## Table of surface energy, density of states near the Fermi level and work function for films that contain zirconium

Below are the surface energy, density of states near the Fermi level and work function of 7 films that contain zirconium. All values were calculated with r2SCAN+rVV10 using the unnamed code.

| crystal | crystal structure | film | surface energy (J/m²) | DOS within 0.2 eV of the Fermi level (states/eV per atom) | work function (eV) |
|---|---|---|---|---|---|
| ZrNi2Si2(100) | I4/mmm | 9.3 Å | 2.660 | 0.67 | 4.671 |
| ZrHfTiN3(010) | Imm2 | 6.7 Å | 1.815 | 0.32 | 2.396 |
| ZrAg(001) | P4/nmm | 19.6 Å | 2.691 | 0.87 | 4.131 |
| Zr2TaSiC4(11-20) | P3m1 | 8.5 Å | 1.769 | 0.26 | 3.254 |
| ZrRuP(001) | Pnma | 3.6 Å | 2.426 | 0.57 | 3.324 |
| ZrTi5N6(100) | C2/m | 19.2 Å | 2.070 | 0.43 | 2.898 |
| ZrFe6Ge4(0001) | R-3m | 13.1 Å | 1.784 | 0.45 | 5.211 |

With 0.87 states/eV per atom, ZrAg(001) has the highest density of states near the Fermi level listed, while Zr2TaSiC4(11-20) has the lowest at 0.26 states/eV per atom. Crystals with a higher density of states near the Fermi level mostly have a higher surface energy as well. Compared with ZrHfTiN3(010), ZrFe6Ge4(0001) has the higher density of states near the Fermi level (0.45 states/eV per atom against 0.32 states/eV per atom), yet its surface energy, at 1.784 J/m² against 1.815 J/m², is lower.